Calculated lattice parameter a and density of crystals with the spinel structure that contain oxygen

This page collects calculated lattice parameter a and density for 14 crystals with the spinel structure that contain oxygen. The calculations used PET-MAD-S 1.6 as implemented in UPET 0.3.1. Only the mean atomic mass is not a calculated value. It is derived from the formula.

```
crystal  mean atomic mass (u)   a (Å)  density (g/cm³)
CaIn2O4                  47.7  9.2724             5.56
In2CdO4                  58.0  9.1930             6.94
Na2MoO4                  29.4  9.0549             3.68
MgIn2O4                  45.4  8.9375             5.92
ZnIn2O4                  51.3  8.9197             6.72
Ga2CdO4                  45.1  8.6127             6.57
Mg2TiO4                  22.9  8.3877             3.61
CdAl2O4                  32.9  8.3782             5.20
LiTi2O4                  23.8  8.3662             3.78
MgGa2O4                  32.5  8.3434             5.21
ZnGa2O4                  38.4  8.3291             6.18
Mg2GeO4                  26.5  8.2478             4.39
MgAl2O4                  20.3  8.0768             3.59
Mg2SiO4                  20.1  8.0611             3.57
```

Of all entries, In2CdO4 reaches the highest density with 6.94 g/cm³, while Mg2SiO4 stays at 3.57 g/cm³, the lowest value listed. Sorting by mean atomic mass roughly sorts by density too: a higher mean atomic mass mostly goes with a higher density. Compare CaIn2O4 and Ga2CdO4: the mean atomic mass of CaIn2O4 is higher (47.7 u against 45.1 u), while its density of 5.56 g/cm³ is lower than the 6.57 g/cm³ of Ga2CdO4. CaIn2O4 has the heavier atoms but still the lower density. The reason is its volume per atom of 14.236 Å³, against 11.408 Å³ for Ga2CdO4. Density is mass over volume, and here the volume difference dominates. Averaged over the 4 crystals that contain indium, the density is 6.29 g/cm³. For the rest it is 4.58 g/cm³. The series MgAl2O4 3.59 g/cm³, MgGa2O4 5.21 g/cm³, MgIn2O4 5.92 g/cm³ shows the density increasing with each heavier element of the group.